## Crystals that contain nitrogen: product of resistivity and mean free path, density and mean nearest-neighbour distance

The entries in the table are the product of resistivity and mean free path, density and mean nearest-neighbour distance of 8 crystals that contain nitrogen, computed with PBEsol in VASP.

| crystal | resistivity × mean free path (×10⁻¹⁶ Ω m²) | density (g/cm³) | mean nearest-neighbour distance (Å) |
|---|---|---|---|
| HfTa2CN2 (P3m1) | 6.7 | 14.64 | 2.2029 |
| WMoN (R3m) | 10.3 | 13.71 | 2.1411 |
| TaN (zinc blende) | 8.8 | 12.33 | 2.0430 |
| TiTa2CN2 (P-6m2) | 10.2 | 11.81 | 2.1929 |
| ZrWN (P3m1) | 13.3 | 11.65 | 2.1558 |
| CdNi3N (Pm-3m) | 14.1 | 9.14 | 2.0585 |
| Mn3ZnN (Pm-3m) | 9.1 | 7.78 | 2.0222 |
| TiN (rock salt) | 6.0 | 5.52 | 2.1032 |

For these crystals, the mean nearest-neighbour distance and the product of resistivity and mean free path appear to be unrelated. Of the crystals listed, CdNi3N has the largest product of resistivity and mean free path, 14.1 ×10⁻¹⁶ Ω m², and TiN the smallest, 6.0 ×10⁻¹⁶ Ω m².